# Gap between filled and empty levels and maximum atomic spin moment for a set of bismuth-doped crystals that contain fluorine

Given: the gap between filled and empty levels and maximum atomic spin moment of 6 bismuth-doped crystals that contain fluorine, as calculated with PBE in VASP 6.6.1.

```
crystal	crystal structure	defect	gap between filled and empty levels (eV)	max. spin moment of an atom (μB)
MgF2	Imma	Bi-doped, cell of 24 atoms	0.9	0.43
CaF2	Pnma	Bi-doped, cell of 24 atoms	0.9	0.46
PbIF	–	Bi-doped, sheet, cell of 24 atoms	0.7	0.43
KSrCO3F	Amm2	Bi-doped, +2% biaxial strain in the (11-20) plane, cell of 28 atoms	0.7	0.41
CdPtF6	R-3	Bi-doped, cell of 32 atoms	0.1	0.18
CaMgF4	P4/mmm	Bi-doped, cell of 24 atoms	0.0	0.39
```

As a tendency, the maximum atomic spin moment is larger where the gap between filled and empty levels is larger. Compare Bi-doped CdPtF6 and Bi-doped CaMgF4: Bi-doped CdPtF6 has the larger gap between filled and empty levels (0.1 eV, 0.0 eV), but the smaller maximum atomic spin moment (0.18 μB, 0.39 μB).